### Effective electron mass and band gap for crystals that contain oxygen

Below are the effective electron mass and band gap of 8 crystals that contain oxygen, each obtained from an LDA calculation in Quantum ESPRESSO. Structures: relaxed with PBE+D3(BJ) before these calculations.

| crystal | electron mass (mₑ) | band gap (eV) |
|---|---|---|
| AlInO3 (R3m) | 0.172 | 0.45 |
| AlGaO3 (R3m) | 0.300 | 1.87 |
| CaCdH4O4 (P2/m) | 0.390 | 2.44 |
| HfSnO4 (P-3m1) | 0.429 | 2.17 |
| LiIO4 (I4_1/a) | 0.449 | 1.51 |
| ScAlO3 (R3m) | 0.747 | 2.65 |
| ZrHfTi2O8 (Pmm2) | 0.905 | 2.20 |
| RbBH8O7 (P-1) | 2.240 | 3.75 |

Of all entries, RbBH8O7 shows the largest band gap (3.75 eV) and AlInO3 the smallest band gap (0.45 eV). In most cases, the effective electron mass is larger where the band gap is larger. One case against the trend: for CaCdH4O4 the band gap is 2.44 eV and the effective electron mass is 0.390 mₑ, for LiIO4 the band gap is 1.51 eV and the effective electron mass is 0.449 mₑ. The larger band gap here comes with the smaller effective electron mass. Not all crystals here are known to be makeable. Some exist only as calculated structures.